The following table gives defect formation energy, outward shift of the neighbours and maximum shift of a host atom for 8 point defects in crystals that contain nickel. These are calculated values, obtained with SevenNet at the SevenNet-l3i5 level.

<table>
<tr><th>crystal</th><th>crystal structure</th><th>defect</th><th>defect formation energy (eV)</th><th>mean outward shift of neighbours (Å)</th><th>max. shift of a host atom (Å)</th></tr>
<tr><td>FeCo2NiB4</td><td>Amm2</td><td>B vacancy (next to 2 B, 3 Co, 2 Fe and 2 Ni), cell of 23 atoms</td><td>1.0</td><td>-0.01</td><td>0.07</td></tr>
<tr><td>Ni2Si</td><td>antifluorite</td><td>Si vacancy, cell of 23 atoms</td><td>1.4</td><td>-0.11</td><td>0.11</td></tr>
<tr><td>Ni2B</td><td>I4/mcm</td><td>B-on-Ni antisite, cell of 24 atoms</td><td>0.9</td><td>-0.03</td><td>0.34</td></tr>
<tr><td>MnNi9Pt2</td><td>Cmmm</td><td>Pt vacancy, cell of 23 atoms</td><td>1.8</td><td>-0.05</td><td>0.07</td></tr>
<tr><td>Zn2NiCu</td><td>Pmmm</td><td>Cu-on-Ni antisite, cell of 32 atoms</td><td>0.3</td><td>0.02</td><td>0.03</td></tr>
<tr><td>MnFeNi6</td><td>Fm-3m</td><td>Fe-on-Mn antisite, cell of 32 atoms</td><td>0.1</td><td>0.00</td><td>0.01</td></tr>
<tr><td>AlNiCu2</td><td>F-43m</td><td>Cu vacancy (next to 4 Cu and 4 Ni), cell of 31 atoms</td><td>0.9</td><td>-0.09</td><td>0.14</td></tr>
<tr><td>CoNi2Si6</td><td>Immm</td><td>Ni vacancy, cell of 35 atoms</td><td>1.4</td><td>-0.14</td><td>0.15</td></tr>
</table>

At the top of the range for outward shift of the neighbours is the Cu-on-Ni antisite in Zn2NiCu, with 0.02 Å. At the bottom is the Ni vacancy in CoNi2Si6, with -0.14 Å. A higher defect formation energy tends to go with a smaller outward shift of the neighbours, although not in every case. The B vacancy in FeCo2NiB4 and the Cu vacancy in AlNiCu2 are an exception: the defect formation energy of the B vacancy in FeCo2NiB4 is higher (1.0 eV against 0.9 eV), but its outward shift of the neighbours of -0.01 Å is larger than that of the Cu vacancy in AlNiCu2 (-0.09 Å).

All defects are taken as neutral. Energies refer to exchange of atoms with the pure elements.